What follows is a table of minimum optical phonon frequency, mean nearest-neighbour distance and maximum zone-centre phonon frequency without LO shift for 20 crystals of space group I4mm, computed with MACE-MPA-0 in MACE.

```
crystal    min. optical phonon at Γ (cm⁻¹)  mean nearest-neighbour distance (Å)  max. phonon at Γ, no LO shift (cm⁻¹)
YSc3AlN5                            -258.2                                 2.14                                 735.1
WSnO5                               -154.2                                 1.89                                 929.4
BaCuSnO4                            -127.0                                 2.13                                 564.7
TaVSe5                               -60.9                                 2.38                                 278.4
Rb6PbO5                               30.2                                 2.54                                 494.1
BaSrNbO4                              35.5                                 2.22                                 502.2
LaBiTeO2                              44.0                                 2.58                                 376.5
VW4Si9Ge                              62.8                                 2.58                                 405.1
Zr2VCN2                               68.3                                 2.16                                 616.3
TiTaNbN3                              89.7                                 2.12                                 527.9
GdAl3Ni                               90.0                                 2.49                                 348.3
ZrTi3NbN5                             92.4                                 2.11                                 565.0
NiCu3Ru                               95.0                                 2.53                                 240.7
Mn2CoNi2                              99.3                                 2.40                                 253.7
LaGdCuO4                             105.7                                 2.17                                 483.0
HfTiCrN3                             110.9                                 2.05                                 523.1
Hf2TiCN2                             118.5                                 2.17                                 553.4
CoCuRu                               131.3                                 2.52                                 204.1
Hf3TiCN3                             132.2                                 2.22                                 553.8
TiTaNbC3                             144.5                                 2.19                                 658.2
```

As a rough guide, the crystals whose mean nearest-neighbour distance is larger are mostly the ones whose maximum zone-centre phonon frequency without LO shift is lower. Compare TiTaNbC3 with HfTiCrN3: the mean nearest-neighbour distance is 2.19 Å for TiTaNbC3 and 2.05 Å for HfTiCrN3, so TiTaNbC3 has the larger mean nearest-neighbour distance. Even so, its maximum zone-centre phonon frequency without LO shift of 658.2 cm⁻¹ is higher than the 523.1 cm⁻¹ of HfTiCrN3. When you read the phonon frequencies below, look out for negative values. They stand for imaginary frequencies, and they tell us that the structure is not stable as it is.